Density and volume per atom for a set of crystals of two elements

The table below lists the density and volume per atom of 7 crystals of two elements, which we calculate with PBE in GPAW. The mean atomic mass in the table is not a result of the calculations but follows from the formula.

| crystal | density (g/cm³) | volume per atom (Å³) | mean atomic mass (u) |
|---|---|---|---|
| TaO2 (rutile) | 9.8 | 12.01 | 71 |
| Hf2S (P6_3/mmc) | 11.0 | 19.55 | 130 |
| In2Cu (R3m) | 7.5 | 21.52 | 98 |
| Si5Sn (P31m) | 3.2 | 22.68 | 43 |
| CaSe (rock salt) | 3.7 | 26.51 | 60 |
| PbS (P6_3mc) | 7.0 | 28.22 | 120 |
| Rb3Sb (P6_3/mmc) | 3.1 | 50.68 | 95 |

The table shows a general tendency for the density to decrease as the volume per atom increases, although not in every case. An exception is PbS: its volume per atom of 28.22 Å³ is larger than that of Si5Sn (22.68 Å³), while its density of 7.0 g/cm³ is higher than that of Si5Sn (3.2 g/cm³). The higher density of PbS compared with Si5Sn comes entirely from atomic mass. Its atoms weigh 120 u on average, those of Si5Sn only 43 u, and this outweighs the larger volume per atom of PbS. The volume per atom ranges from 12.01 Å³ for TaO2 to 50.68 Å³ for Rb3Sb.